### Lattice parameter c, formation energy and density of states near the Fermi level for a set of crystals of space group P4/m that contain boron

For 15 crystals of space group P4/m that contain boron, the table gives the lattice parameter c, formation energy and density of states near the Fermi level as obtained from PBEsol calculations carried out with VASP 6.6.1.

| crystal | c (Å) | formation energy (eV/atom) | DOS within 0.2 eV of the Fermi level (states/eV per atom) |
|---|---|---|---|
| MnCr4FeB4 | 2.88 | -0.4850 | 0.771 |
| MnFeMo4B4 | 3.14 | -0.5070 | 0.474 |
| MnFeW4B4 | 3.16 | -0.4505 | 0.442 |
| CaTaB4C4 | 3.20 | -0.1201 | 0.151 |
| CaTiB4C4 | 3.25 | -0.2374 | 0.134 |
| CaHfB4C4 | 3.31 | -0.3296 | 0.093 |
| CaZrB4C4 | 3.34 | -0.3667 | 0.104 |
| SrTiB4C4 | 3.42 | -0.1525 | 0.133 |
| CaMnB4C4 | 3.44 | 0.0517 | 0.117 |
| SrHfB4C4 | 3.45 | -0.2531 | 0.088 |
| SrZrB4C4 | 3.49 | -0.2970 | 0.098 |
| SrScB4C4 | 3.58 | -0.3126 | 0.126 |
| LaScB4C4 | 3.60 | -0.3950 | 0.200 |
| LaYB4C4 | 3.71 | -0.4731 | 0.191 |
| LaNdB4C4 | 3.82 | -0.4753 | 0.696 |

For these crystals, the density of states near the Fermi level and the lattice parameter c appear to be unrelated. The 12 crystals that contain carbon have a mean lattice parameter c of 3.47 Å, compared with 3.06 Å for the rest. Down one group of the periodic table, the lattice parameter c changes direction along the way: CaTiB4C4 3.25 Å, CaZrB4C4 3.34 Å, CaHfB4C4 3.31 Å.